The following table contains maximum shift of a host atom, density of states near the Fermi level and outward shift of the neighbours for 9 silicon vacancies in crystals that contain silicon. The values were calculated with VASP at the PBEsol level.

| crystal | crystal structure | defect | max. shift of a host atom (Å) | DOS within 0.4 eV of the Fermi level (states/eV per atom) | mean outward shift of neighbours (Å) |
|---|---|---|---|---|---|
| FePdSi4 | R-3m | Si vacancy (7-fold site), cell of 23 atoms | 0.22 | 0.47 | −0.016 |
| Si4SnC | P3m1 | Si vacancy (next to 3 C and 1 Si), −1.6% biaxial strain in the (0001) plane, cell of 23 atoms | 1.89 | 0.25 | −0.419 |
| Si | I4_1/amd | Si vacancy, cell of 31 atoms | 0.11 | 0.35 | 0.034 |
| ZrSi2 | Cmcm | Si vacancy (next to 2 Si and 6 Zr), cell of 29 atoms | 0.24 | 0.26 | −0.042 |
| MoSiGe | I4mm | Si vacancy, cell of 26 atoms | 0.19 | 0.40 | −0.006 |
| Pt2Si | I4/mmm | Si vacancy, cell of 23 atoms | 0.04 | 0.30 | −0.043 |
| Si5GeSnC5 | P3m1 | Si vacancy (site 2 of 5), cell of 35 atoms | 0.43 | 0.19 | 0.390 |
| Si5Sn | P-3m1 | Si vacancy (site 2 of 5), cell of 35 atoms | 1.99 | 0.19 | −0.473 |
| WSi2 | I4/mmm | Si vacancy, cell of 26 atoms | 0.13 | 0.33 | −0.014 |

- The density of states near the Fermi level is mostly lower where the maximum shift of a host atom is larger.
- This tendency is not followed by the Si vacancy in FePdSi4 and the Si vacancy in Pt2Si. Although the Si vacancy in FePdSi4 has the larger maximum shift of a host atom (0.22 Å against 0.04 Å), its density of states near the Fermi level is higher (0.47 states/eV per atom against 0.30 states/eV per atom).
- For the 3 crystals that contain tin, the density of states near the Fermi level averages 0.21 states/eV per atom, whereas the remaining crystals average 0.35 states/eV per atom.